Take 10 crystals of space group Imm2. Their formation energy and density were worked out with rev-vdW-DF2 in VASP 6.6.1, and that is what the table shows. We didn't calculate the mean atomic mass. You can read it off the chemical formula.

| crystal | mean atomic mass (u) | formation energy (eV/atom) | density (g/cm³) |
|---|---|---|---|
| InB7N8 | 18.91 | −0.5537 | 3.1 |
| Si3GeC2 | 30.15 | 0.1044 | 3.8 |
| CuBrCl | 59.63 | −0.5297 | 3.8 |
| ZrMo3S8 | 52.96 | −1.0804 | 4.7 |
| Mo2SeS3 | 61.18 | −0.9462 | 5.5 |
| VW2SnS8 | 66.15 | −0.6969 | 5.8 |
| NbW3S8 | 75.08 | −1.0252 | 6.9 |
| WMo3Te8 | 124.37 | −0.2062 | 8.1 |
| NbW3Se8 | 106.35 | −0.6258 | 8.5 |
| WMoTe3Se | 123.59 | −0.2482 | 8.5 |

Of the crystals here, 5 contain tungsten. Their mean density is 7.6 g/cm³, against 4.2 g/cm³ for the others. There is a tendency here: where the mean atomic mass is higher, the density is usually higher too. The tendency does not hold for every pair. WMo3Te8 has the higher mean atomic mass (124.37 u against 106.35 u for NbW3Se8), yet its density of 8.1 g/cm³ is lower than that of NbW3Se8, at 8.5 g/cm³. What makes WMo3Te8 less dense than NbW3Se8, despite its heavier atoms, is how much space each atom takes, which is 25.38 Å³ as opposed to 20.88 Å³.